# Crystals that contain platinum: mean nearest-neighbour distance, density of states near the Fermi level and transverse speed of sound

The values of mean nearest-neighbour distance, density of states near the Fermi level and transverse speed of sound shown here for 8 crystals that contain platinum were obtained from calculations with r2SCAN, run in the unnamed code.

| crystal | structure | mean nearest-neighbour distance (Å) | DOS within 0.2 eV of the Fermi level (states/eV per atom) | transverse speed of sound (km/s) |
|---|---|---|---|---|
| Pt5Rh3 | I4/mmm | 2.7485 | 1.714 | 2.3 |
| TaPt3 | Cu3Au type | 2.8078 | 1.218 | 1.9 |
| PtIr3 | Cu3Au type | 2.7344 | 1.209 | 2.9 |
| Cu2PtRh | P4mm | 2.5561 | 1.123 | 2.4 |
| ZrPt8 | I4/mmm | 2.7952 | 0.885 | 2.1 |
| VPt2 | Immm | 2.6879 | 0.646 | 2.7 |
| LiPt5 | P6/mmm | 2.7096 | 0.627 | 2.2 |
| LaPt2 | cubic Laves | 2.9252 | 0.353 | 2.1 |

Among these crystals, PtIr3 has the highest transverse speed of sound, 2.9 km/s, and TaPt3 has the lowest, 1.9 km/s. As a rule, though not without exceptions, the transverse speed of sound is lower for crystals whose mean nearest-neighbour distance is larger. A departure from this pattern is seen for PtIr3 and Cu2PtRh. Their mean nearest-neighbour distances are 2.7344 Å and 2.5561 Å, so PtIr3 has the larger mean nearest-neighbour distance, but the transverse speeds of sound are 2.9 km/s and 2.4 km/s, so the transverse speed of sound of PtIr3 is higher. For Pt5Rh3 and PtIr3, the mean nearest-neighbour distance is nearly equal (2.7485 Å against 2.7344 Å), whereas the transverse speed of sound differs markedly (2.3 km/s against 2.9 km/s).